The table summarizes LDA results from PySCF 2.15.1 for the band gaps of 15 crystals that contain chlorine. The geometries were taken from an earlier relaxation carried out with PBE+D3(BJ). The mean atomic mass is not a calculated result but follows directly from the chemical formula.

```json
[
  {"crystal": "ZnCl2", "structure": "R-3m", "band gap (eV)": 3.90, "mean atomic mass (u)": 45.4},
  {"crystal": "ZrHfCl8", "structure": "P2", "band gap (eV)": 3.48, "mean atomic mass (u)": 55.3},
  {"crystal": "ZrCl4", "structure": "P2/c", "band gap (eV)": 3.37, "mean atomic mass (u)": 46.6},
  {"crystal": "ZnCd2Cl6", "structure": "P-3m1", "band gap (eV)": 3.23, "mean atomic mass (u)": 55.9},
  {"crystal": "ZrHfBr2Cl6", "structure": "P1", "band gap (eV)": 3.06, "mean atomic mass (u)": 64.2},
  {"crystal": "CdCl2", "structure": "R-3m", "band gap (eV)": 3.04, "mean atomic mass (u)": 61.1},
  {"crystal": "ZrHfBr4Cl4", "structure": "P2", "band gap (eV)": 2.74, "mean atomic mass (u)": 73.1},
  {"crystal": "ZrHfBr6Cl2", "structure": "P1", "band gap (eV)": 2.72, "mean atomic mass (u)": 82.0},
  {"crystal": "ZrBr2Cl2", "structure": "P2", "band gap (eV)": 2.61, "mean atomic mass (u)": 64.4},
  {"crystal": "CuCl", "structure": "P4_2/ncm", "band gap (eV)": 2.05, "mean atomic mass (u)": 49.5},
  {"crystal": "LaTeCl", "structure": "P6_3mc", "band gap (eV)": 2.04, "mean atomic mass (u)": 100.7},
  {"crystal": "Zr2BrN2Cl", "structure": "Pmm2", "band gap (eV)": 1.73, "mean atomic mass (u)": 54.3},
  {"crystal": "CdHgBr2Cl2", "structure": "Pm", "band gap (eV)": 1.63, "mean atomic mass (u)": 90.6},
  {"crystal": "YTeCl", "structure": "P6_3mc", "band gap (eV)": 1.26, "mean atomic mass (u)": 84.0},
  {"crystal": "WPCl", "structure": "P-6m2", "band gap (eV)": 0.00, "mean atomic mass (u)": 83.4}
]
```

The band gap spans from 0.00 eV for WPCl up to 3.90 eV for ZnCl2. The mean atomic mass and the band gap tend to run counter to each other, with a higher mean atomic mass generally accompanied by a smaller band gap.

Not every crystal follows this pattern. Compare ZrHfBr2Cl6 and CuCl, whose mean atomic mass values are 64.2 u and 49.5 u, respectively. Although the mean atomic mass of ZrHfBr2Cl6 is higher, its band gap (3.06 eV) is larger than that of CuCl (2.05 eV). We see a further exception when comparing ZrHfBr4Cl4 with Zr2BrN2Cl. The mean atomic mass is higher for ZrHfBr4Cl4 than for Zr2BrN2Cl (73.1 u and 54.3 u), whereas the band gap of ZrHfBr4Cl4, 2.74 eV, is larger than the 1.73 eV of Zr2BrN2Cl. The mean atomic mass of ZrHfCl8, 55.3 u, is close to that of Zr2BrN2Cl, 54.3 u. Their band gap values, however, are clearly apart (3.48 eV for ZrHfCl8 and 1.73 eV for Zr2BrN2Cl).